### Point defects in crystals that contain fluorine: distance to the site's neighbours and change in volume per atom

PET-OMat-S calculations in UPET 0.3.1 give the distance to the site's neighbours and change in volume per atom of the 14 point defects in crystals that contain fluorine listed here.

```
crystal     crystal structure                      defect  mean distance to neighbours (Å)  change in volume (%)
KSrCO3F                 P-6m2   N-doped, cell of 42 atoms                             1.31                  0.65
CdSnF6                    R-3  Al-doped, cell of 32 atoms                             1.84                 -2.00
Li3MnO2F2                Cmmm  Pt-doped, cell of 32 atoms                             2.01                  4.56
KAgGeF6                 F-43m  Sb-doped, cell of 36 atoms                             2.06                  3.74
Ba3In2O5F2             I4/mmm  Pb-doped, cell of 24 atoms                             2.22                  3.12
SnF2                 P4_12_12  In-doped, cell of 24 atoms                             2.26                 -2.09
LiF                 rock salt  Pd-doped, cell of 54 atoms                             2.27                  3.66
GaF3                     R-3c                     16.7% S                             2.32                 13.63
NaInF4                   R-3m  Cd-doped, cell of 24 atoms                             2.32                  0.39
YAgF4                    R-3m  Ca-doped, cell of 24 atoms                             2.39                 -3.25
CaMnF4                 I4/mcm  In-doped, cell of 24 atoms                             2.42                  2.33
Rb2KFeF6                Fm-3m  Ba-doped, cell of 40 atoms                             2.55                  2.04
TaTeF2                 P4/mmm  Sb-doped, cell of 32 atoms                             2.66                 -0.13
LaTeF                  P4/nmm  Sb-doped, cell of 24 atoms                             3.51                 -0.25
```

Of all entries, GaF3 with 16.7% S has the largest change in volume per atom (13.63 %) and Ca-doped YAgF4 the smallest (-3.25 %). Here the distance to the site's neighbours says little about the change in volume per atom.